### Crystals of space group C2/m: mean nearest-neighbour distance and density

The table below lists the mean nearest-neighbour distance and density of 10 crystals of space group C2/m, calculated with MACE-MPA-0 in MACE. The formula alone determines the mean atomic mass, so that column is not a result of the calculations.

| crystal | mean nearest-neighbour distance (Å) | mean atomic mass (u) | density (g/cm³) |
|---|---|---|---|
| NaSc2AuO4 | 2.0756 | 46.7 | 5.4 |
| ZnCd5Se6 | 2.6694 | 91.8 | 6.3 |
| ZrHf2GeO8 | 2.0687 | 54.1 | 8.3 |
| TaGaN2O | 1.9442 | 58.9 | 7.9 |
| YSc3In2P3N3 | 2.2259 | 49.0 | 4.6 |
| Ir5Ru | 2.7145 | 177.0 | 20.5 |
| KTl2Bi3S6 | 2.9559 | 105.6 | 6.3 |
| HfIrRu2O8 | 1.9953 | 58.4 | 8.5 |
| Cr3Se4 | 2.5473 | 67.4 | 5.5 |
| PtRu2 | 2.6494 | 132.4 | 15.3 |

As a rule, the larger the mean nearest-neighbour distance, the higher the mean atomic mass, though not without exceptions. TaGaN2O and NaSc2AuO4 break the rule: NaSc2AuO4 has a larger mean nearest-neighbour distance (2.0756 Å against 1.9442 Å) and still a lower mean atomic mass (46.7 u against 58.9 u). Among these crystals, TaGaN2O has the smallest mean nearest-neighbour distance (1.9442 Å) and KTl2Bi3S6 the largest (2.9559 Å).